Distance to the site's neighbours, substitution energy and change in volume per atom of point defects in crystals that contain gallium

We calculated the distance to the site's neighbours, substitution energy and change in volume per atom of 7 point defects in crystals that contain gallium with PBE, using VASP. The results are collected in the table.

| crystal | crystal structure | defect | mean distance to neighbours (Å) | substitution energy (eV) | change in volume (%) |
|---|---|---|---|---|---|
| Sr2TaGaO6 | I4/m | Cl-doped, cell of 40 atoms | 2.40 | 5.3 | 3.5 |
| GaN | zinc blende | Pb-doped, cell of 54 atoms | 2.21 | 4.2 | 2.3 |
| YGa5Co | P4/mmm | Pd-doped, cell of 28 atoms | 2.58 | -0.3 | 2.2 |
| Al2GaN3 | Cm | Ge-doped, cell of 36 atoms | 1.99 | 2.7 | 1.1 |
| Al3GaSb4 | R3m | Hg-doped, cell of 32 atoms | 2.80 | 0.9 | 0.9 |
| Al2GaInN4 | R3m | Sn-doped, cell of 32 atoms | 2.10 | 0.7 | 0.4 |
| Ga3SbAs2 | P3m1 | S-doped, cell of 36 atoms | 2.52 | -0.6 | -0.9 |

The change in volume per atom ranged from -0.9 % for S-doped Ga3SbAs2 to 3.5 % for Cl-doped Sr2TaGaO6. There was a general trend in the table for the change in volume per atom to be larger when the substitution energy was higher. The trend did not hold for Hg-doped Al3GaSb4 and Pd-doped YGa5Co: Hg-doped Al3GaSb4 had the higher substitution energy (0.9 eV, against -0.3 eV for Pd-doped YGa5Co), but its change in volume per atom, 0.9 %, was smaller than that of Pd-doped YGa5Co, 2.2 %.

We considered neutral defects only, with energies given for exchange of atoms with the pure elements.